For 6 films that contain zinc, the table gives the electron affinity, ionisation energy and minimum direct gap as obtained from PBEsol+D3(BJ) calculations carried out with Quantum ESPRESSO. Before these calculations, the structures were relaxed with a different method, PBEsol.

| crystal | crystal structure | film | electron affinity (eV) | ionisation energy (eV) | minimum direct gap (eV) |
|---|---|---|---|---|---|
| Zn2SeS(11-20) | P3m1 | 7.8 Å | 3.59 | 6.0 | 2.42 |
| KZnP(11-20) | – | 8 Å, K at the surface | 2.42 | 3.8 | 1.43 |
| Zn2TeSe(110) | – | 8 Å, Te at the surface | 3.37 | 5.0 | 1.64 |
| ZnCdO2(11-20) | P3m1 | 10.1 Å | 5.11 | 5.8 | 0.65 |
| ZnSe(110) | – | 8 Å, Se at the surface | 3.78 | 5.7 | 1.90 |
| CsKZn2P2(11-20) | – | 8 Å, Cs at the surface | 1.79 | 3.0 | 1.25 |

The ionisation energy ranges from 3.0 eV for CsKZn2P2(11-20) to 6.0 eV for Zn2SeS(11-20). On the whole, the electron affinity is larger where the ionisation energy is higher. Zn2SeS(11-20) and ZnCdO2(11-20) show that the rule can fail. The ionisation energy is higher for Zn2SeS(11-20) (6.0 eV) than for ZnCdO2(11-20) (5.8 eV), whereas the electron affinity is smaller for Zn2SeS(11-20) (3.59 eV) than for ZnCdO2(11-20) (5.11 eV). With 5.8 eV and 5.7 eV, ZnCdO2(11-20) and ZnSe(110) are close in ionisation energy, yet their electron affinity is 5.11 eV and 3.78 eV respectively.